### Films that contain lithium compared by band gap and ionisation energy

The table lists the band gap and ionisation energy of 10 films that contain lithium, calculated with r2SCAN in the unnamed plane-wave code.

| crystal | crystal structure | film | band gap (eV) | ionisation energy (eV) |
|---|---|---|---|---|
| LiLaTiO4(100) | P4/nmm | 5.6 Å | 2.269 | 4.750 |
| Li2NbBiO6(11-20) | R-3 | 5.2 Å | 1.702 | 7.053 |
| Li2SnF6(10-10) | P-31m | 8.7 Å | 6.513 | 9.330 |
| Li2O(311) | antifluorite | 5.5 Å | 2.619 | 3.781 |
| LiNbO2(11-20) | P6_3/mmc | 4.3 Å | 0.217 | 2.970 |
| LiBr(001) | rock salt | 13.8 Å | 5.747 | 6.931 |
| Li4HN(001) | I4_1/a | 9.8 Å | 1.226 | 2.416 |
| NaLiCl2(11-20) | R-3m | 11.3 Å | 5.561 | 6.778 |
| LiCuS(11-20) | P6_3/mmc | 3.9 Å | 2.724 | 4.197 |
| LiZnP(110) | – | 14 Å, Li at the surface | 1.415 | 4.232 |

Where the band gap is larger, the ionisation energy tends to be higher as well. The tendency does not hold for LiCuS(11-20) against Li2NbBiO6(11-20). With a band gap of 2.724 eV against 1.702 eV, LiCuS(11-20) still has an ionisation energy of 4.197 eV, which is lower than the 7.053 eV of Li2NbBiO6(11-20). The highest ionisation energy belongs to Li2SnF6(10-10), at 9.330 eV, and the lowest ionisation energy to Li4HN(001), at 2.416 eV.